The rows hold 6 crystals of space group R-3m. Their minimum direct gaps are calculated values, obtained with LDA in FLEUR. The geometries come from an earlier relaxation with r2SCAN. The mean atomic masses need no calculation. The formulas fix them.

| crystal | mean atomic mass (u) | minimum direct gap (eV) |
|---|---|---|
| CsLaSe2 | 107 | 2.3 |
| CsYSe2 | 95 | 2.3 |
| BaSrTe2 | 120 | 2.1 |
| CsScSe2 | 84 | 1.7 |
| CuSbF4 | 44 | 1.1 |
| GaIn3Cd2O8 | 55 | 1.0 |

The 3 crystals that contain selenium have a mean minimum direct gap of 2.1 eV. The others average 1.4 eV. Crystals with a higher mean atomic mass tend to have a larger minimum direct gap. Compare BaSrTe2 with CsYSe2. The mean atomic mass is 120 u for BaSrTe2 and 95 u for CsYSe2. The minimum direct gap is 2.1 eV and 2.3 eV. So BaSrTe2 has the higher mean atomic mass and yet the smaller minimum direct gap.